Crystals of four elements and their Poisson's ratio and Debye temperature

So far, 13 crystals of four elements have been calculated with PET-OMat-S in UPET, and their Poisson's ratio and Debye temperature are listed in the table.

```
crystal            Poisson's ratio  elastic Debye temperature (K)
Ge4TeSe2S5 (Cm)             0.3996                         173.09
MnCoNiPt (Pmm2)             0.2566                         353.18
Zr2TaMoC4 (C2/m)            0.2262                         648.22
ZrTiNiSi3 (Amm2)            0.2930                         463.20
In4Sb2AsP (Pm)              0.2738                         219.92
YGaIn2O6 (P-6m2)            0.3522                         392.32
Al3GaSbAs3 (Imm2)           0.2467                         333.23
HfTaNbC3 (Imm2)             0.2317                         574.04
Ta3Nb3As5P (Cm)             0.2699                         396.68
YGaInP3 (C2/m)              0.3142                         307.86
Al2Ga3InN6 (Cm)             0.2494                         622.27
Ga3InAs2N2 (Pm)             0.2936                         335.36
ZnCdHgSe3 (P3m1)            0.3290                         187.55
```

Among these crystals, Ge4TeSe2S5 has the highest Poisson's ratio (0.3996) and Zr2TaMoC4 the lowest (0.2262). Crystals with a higher Poisson's ratio mostly have a lower Debye temperature, though not in every case. Against this trend, ZrTiNiSi3 has a higher Poisson's ratio than Al3GaSbAs3 (0.2930 and 0.2467), but its Debye temperature of 463.20 K is higher than the 333.23 K of Al3GaSbAs3. With almost equal Poisson's ratios, 0.2467 for Al3GaSbAs3 and 0.2494 for Al2Ga3InN6, the two still differ in Debye temperature: 333.23 K against 622.27 K. On average, the Poisson's ratio comes to 0.2426 for the 3 crystals that contain tantalum, against 0.3008 for the rest.